# Numerical experiment: effective electron mass and effective hole mass of crystals that contain selenium

Recorded below are the effective electron mass and effective hole mass of 12 crystals that contain selenium. Every value was calculated with rSCAN using VASP. Geometries were taken from a prior relaxation with PBE.

| crystal | structure | electron mass (mₑ) | hole mass (mₑ) |
|---|---|---|---|
| Y2Se2S | P-6m2 | 0.8 | 0.322 |
| MgCdSeS | P3m1 | 0.2 | 0.483 |
| Pt2Sn2SeS7 | Cm | 0.5 | 0.754 |
| ZnCdSeS | Cm | 0.1 | 0.374 |
| MgPbSeS | R3m | 0.3 | 0.319 |
| Cd7SeS6 | R3m | 0.1 | 0.446 |
| Hf2Pt2SeS7 | Cm | 0.4 | 1.087 |
| RuTeSe | Pmn2_1 | 0.8 | 0.597 |
| Gd2Se2S | P-6m2 | 0.7 | 0.267 |
| BaPbSeS | R3m | 0.3 | 0.432 |
| CdPbSe2 | Pmn2_1 | 1.0 | 0.553 |
| CdPbSeS | Cm | 0.6 | 0.724 |

The largest effective hole mass belongs to Hf2Pt2SeS7 (1.087 mₑ) and the smallest to Gd2Se2S (0.267 mₑ). As far as this table goes, the effective electron mass does not follow the effective hole mass in any clear way.